Below are the calculated distance to the site's neighbours and change in volume per atom of 16 point defects in crystals that contain zirconium. The calculations used MACE-MPA-0 as implemented in MACE.

| crystal | crystal structure | defect | mean distance to neighbours (Å) | change in volume (%) |
|---|---|---|---|---|
| BaZrO3 | cubic perovskite | Ni-doped, cell of 40 atoms | 2.126 | -1.032 |
| Zr2Hf3C2N3 | R3m | 25% Ta | 2.254 | -1.214 |
| ZrOsP | P-62m | As-doped, cell of 27 atoms | 2.624 | 0.901 |
| ZrSiO4 | I4_1/a | In-doped, cell of 60 atoms | 2.041 | 2.722 |
| Zr3C2 | R-3c | 6.25% N | 2.314 | -0.265 |
| ZrHfO4 | I-4m2 | Bi-doped, cell of 30 atoms | 2.281 | 2.686 |
| ZrTiSi2Ge2 | P2 | 16.7% Hf | 2.836 | 0.920 |
| ZrHfC2 | R-3m | O-doped, cell of 28 atoms | 2.403 | -0.538 |
| Zr2CS | P6_3/mmc | B-doped, cell of 32 atoms | 2.366 | 0.669 |
| ZrHfAl | Ima2 | 25% W | 3.179 | -4.722 |
| Ba2ZrSnO6 | P4/mmm | Bi-doped, cell of 40 atoms | 2.171 | 1.237 |
| Zr4HfTiN6 | Cm | O-doped, cell of 36 atoms | 2.334 | 0.077 |
| Zr3HfO8 | Amm2 | Ta-doped, cell of 24 atoms | 1.920 | -1.583 |
| ZrHf2CN2 | P3m1 | Mo-doped, cell of 24 atoms | 2.294 | -0.970 |
| Ba2ZrPbO6 | P4/mmm | Sb-doped, cell of 40 atoms | 2.043 | -0.108 |
| ZrNbC2 | R-3m | Ta-doped, cell of 28 atoms | 2.250 | -0.167 |

Of all the entries, In-doped ZrSiO4 reaches the largest change in volume per atom and ZrHfAl with 25% W the smallest, with 2.722 % and -4.722 % respectively. The distance to the site's neighbours and the change in volume per atom vary largely independently of one another across the table. With distances to the site's neighbours of 2.281 Å and 2.294 Å, Bi-doped ZrHfO4 and Mo-doped ZrHf2CN2 are almost alike in this respect, but the change in volume per atom is 2.686 % for Bi-doped ZrHfO4 and -0.970 % for Mo-doped ZrHf2CN2.